**Crystals that contain carbon, computed Fermi velocity and density**

The table holds calculated Fermi velocity and density of 12 crystals that contain carbon. Method: SCAN. Program: VASP 6.6.1.

| crystal | mean Fermi velocity (×10⁵ m/s) | density (g/cm³) |
|---|---|---|
| Si3C (R3m) | 6.64 | 2.74 |
| Ti2AlC (R3m) | 4.37 | 4.04 |
| TiC2 (P6/mmm) | 5.64 | 5.02 |
| TiMoC (R3m) | 2.63 | 6.82 |
| NbC (WC type) | 3.73 | 7.42 |
| TiWC2 (P-4m2) | 5.24 | 8.28 |
| PbC3 (P-4m2) | 7.44 | 8.38 |
| MoC (WC type) | 5.82 | 8.69 |
| HfTiCN (R3m) | 6.82 | 9.66 |
| TaNbC2 (Pmm2) | 3.63 | 10.81 |
| Ta2SiC (Pmm2) | 3.54 | 11.74 |
| TaC (WC type) | 3.94 | 14.10 |

The density is highest for TaC (14.10 g/cm³) and lowest for Si3C (2.74 g/cm³). No clear link between the Fermi velocity and the density appears here. The crystals that contain tantalum number 3. Their density is 12.22 g/cm³ on average, against 6.78 g/cm³ for the others.